Here are density of states near the Fermi level and Fermi velocity for 9 crystals with the Heusler structure that contain cobalt. The calculations used LDA and were carried out in Quantum ESPRESSO. Before these calculations, all structures had been relaxed with PBEsol. Unlike the other columns, the mean atomic mass needs no calculation. It is fixed by the formula.

```
crystal,mean atomic mass (u),DOS within 0.2 eV of the Fermi level (states/eV per atom),mean Fermi velocity (×10⁵ m/s)
MnCoSn2,88,1.572,2.083
GaFe2Co,60,1.201,2.372
CrBe2Co,32,0.982,3.138
Al2CoRu,53,0.582,4.416
MnAlCo2,50,0.527,1.497
HfBe2Co,64,0.448,4.332
MnBe2Co,33,0.409,4.516
Al2CoIr,76,0.397,3.643
Be2CoNi,34,0.363,5.044
```

The density of states near the Fermi level ranges from 0.363 states/eV per atom for Be2CoNi to 1.572 states/eV per atom for MnCoSn2. The densities of states near the Fermi level mostly run against the Fermi velocities. A crystal with a higher Fermi velocity usually has a lower density of states near the Fermi level.

GaFe2Co and MnAlCo2 are one exception to this. The Fermi velocity of GaFe2Co is higher (2.372 ×10⁵ m/s against 1.497 ×10⁵ m/s). Its density of states near the Fermi level is higher (1.201 states/eV per atom against 0.527 states/eV per atom). The tendency also fails for Al2CoRu and Al2CoIr. Al2CoRu has the higher Fermi velocity of the two, with 4.416 ×10⁵ m/s compared to 3.643 ×10⁵ m/s. Its density of states near the Fermi level of 0.582 states/eV per atom is nevertheless higher than the 0.397 states/eV per atom of Al2CoIr.